### Computed elastic constant C44, formation energy and bulk modulus across crystals that contain nitrogen

The table below lists the elastic constant C44, formation energy and bulk modulus of 17 crystals that contain nitrogen, all calculated with PET-OMat-S in UPET 0.3.1.

| crystal | C44 (GPa) | formation energy (eV/atom) | bulk modulus (GPa) |
|---|---|---|---|
| Ta2Mo4CN5 (P3m1) | 247.10 | -0.54 | 330.6 |
| TaWMo2CN3 (P3m1) | 214.99 | -0.49 | 338.8 |
| ZrHf2C2N (P3m1) | 172.53 | -1.32 | 236.4 |
| ZrTiNbN3 (P3m1) | 170.00 | -1.49 | 265.2 |
| Zr2RuN3 (P-3m1) | 157.27 | -1.10 | 262.0 |
| ZrHfAlN3 (P3m1) | 146.49 | -1.52 | 241.1 |
| Hf5C2N3 (I4/mmm) | 137.19 | -1.53 | 242.2 |
| TiVN2 (P4/mmm) | 129.51 | -1.39 | 281.6 |
| Y2AlN3 (I4/mmm) | 121.07 | -1.35 | 142.1 |
| HfRuN2 (P-3m1) | 120.17 | -0.49 | 233.5 |
| Ti3NbN4 (P4/mmm) | 108.50 | -1.55 | 274.4 |
| Al5Ga2N7 (R3m) | 102.58 | -1.18 | 184.2 |
| Nb3CN2 (I4/mmm) | 100.13 | -0.83 | 274.2 |
| Sc3InN4 (R-3m) | 98.61 | -1.39 | 184.1 |
| TiIn2CoN4 (P-6m2) | 27.96 | -0.11 | 133.6 |
| In6Sb5N (P-4m2) | 25.00 | 0.06 | 42.0 |
| ZnCd3N (Pm-3m) | 8.99 | 0.48 | 56.0 |

Of all crystals in the table, TaWMo2CN3 has the highest bulk modulus (338.8 GPa) and In6Sb5N the lowest bulk modulus (42.0 GPa). On the whole, the bulk modulus and the elastic constant C44 go up together: a higher bulk modulus tends to come with a higher elastic constant C44. Ti3NbN4 and ZrHf2C2N do not follow this. The bulk modulus of Ti3NbN4 is higher (274.4 GPa versus 236.4 GPa), but its elastic constant C44 of 108.50 GPa is lower than the 172.53 GPa of ZrHf2C2N.